## Table of mean nearest-neighbour distance and longitudinal speed of sound, crystals of space group P4/nmm

9 crystals of space group P4/nmm are listed below with their mean nearest-neighbour distance and longitudinal speed of sound. All values were calculated with PBEsol in GPAW 26.7.0.

```
crystal  mean nearest-neighbour distance (Å)  longitudinal speed of sound (km/s)
HfNbC2                                2.2287                               7.321
HfSiTe                                2.7466                               3.670
LiBeSb                                2.6316                               4.148
NaMnAs                                2.6640                               4.267
KMgSb                                 3.1330                               3.713
PbClF                                 2.6983                               3.430
HfSiSe                                2.6673                               5.203
CsMgSb                                3.2093                               2.892
Mg4SiGe                               2.7455                               6.613
```

- A higher longitudinal speed of sound mostly goes with a smaller mean nearest-neighbour distance in this table.
- Compare Mg4SiGe and LiBeSb: longitudinal speed of sound 6.613 km/s against 4.148 km/s, mean nearest-neighbour distance 2.7455 Å against 2.6316 Å. Despite the higher longitudinal speed of sound, Mg4SiGe has the larger mean nearest-neighbour distance.
- CsMgSb has the largest mean nearest-neighbour distance in the table (3.2093 Å), and HfNbC2 has the smallest mean nearest-neighbour distance (2.2287 Å).